Crystals of space group R3 that contain oxygen: minimum optical phonon frequency and shear modulus

Below you will find 10 crystals of space group R3 that contain oxygen, each with its minimum optical phonon frequency and shear modulus. These numbers were calculated, not measured: the method is SevenNet-0, and the program is SevenNet 0.13.0.

```
crystal	min. optical phonon at Γ (cm⁻¹)	shear modulus (GPa)
GaAgSn2O6	61	46.7
GaAuSn2O6	71	28.3
AlFeBi2O6	76	52.4
GaCuSn2O6	94	48.9
Y2ScBiO6	98	47.7
TiFe2BiO6	103	37.8
LuAl2GaO6	135	83.7
YScAl2O6	147	92.8
Sc2AlRuO6	159	61.5
Al3InO6	165	96.5
```

- The highest minimum optical phonon frequency belongs to Al3InO6 (165 cm⁻¹), and the lowest to GaAgSn2O6 (61 cm⁻¹).
- As a general tendency, the shear modulus is higher where the minimum optical phonon frequency is higher.
- The trend is not followed by TiFe2BiO6 and AlFeBi2O6. The minimum optical phonon frequency of TiFe2BiO6 is higher (103 cm⁻¹, against 76 cm⁻¹ for AlFeBi2O6), while the shear modulus of TiFe2BiO6, at 37.8 GPa, is lower than the 52.4 GPa of AlFeBi2O6.
- Look at the series GaCuSn2O6 94 cm⁻¹, GaAgSn2O6 61 cm⁻¹, GaAuSn2O6 71 cm⁻¹. Only one element is swapped, each time for the next one down its group, yet the minimum optical phonon frequency does not move in one direction throughout.